For 10 films with (11-20) faces we calculated the band gap, ionisation energy and electron affinity with HSE06, using VASP, and the results are collected in the following table. The geometries were not relaxed in this step, but earlier with PBEsol.

```
crystal           crystal structure             film  band gap (eV)  ionisation energy (eV)  electron affinity (eV)
ZnCdHgSe3(11-20)               P3m1           10.5 Å           1.87                     6.1                   4.218
CdHgTeS(11-20)                  R3m            6.6 Å           1.81                     5.9                   4.059
HgSe(11-20)                wurtzite            4.3 Å           2.20                     6.0                   3.749
AlGaSbAs(11-20)                P3m1            4.2 Å           2.28                     5.8                   3.569
Si3Ge2Sn(11-20)                P3m1  8.1 Å, H-capped           1.83                     5.0                   3.195
SnPbSeS(11-20)                  R3m            4.2 Å           1.91                     5.1                   3.172
KHgSb(11-20)               P6_3/mmc            9.6 Å           1.42                     4.3                   2.905
YAlN2(11-20)                   R-3m            4.8 Å           1.22                     3.7                   2.437
Sc2O3(11-20)                    R3m           10.2 Å           4.86                     6.2                   1.300
KLuF4(11-20)                   R-3m            7.8 Å           8.29                     9.3                   1.036
```

In this table the electron affinity and the band gap are not related in any clear way. Among the crystals that contain mercury, 4 in all, the mean electron affinity is 3.733 eV, while the remaining crystals average 2.451 eV.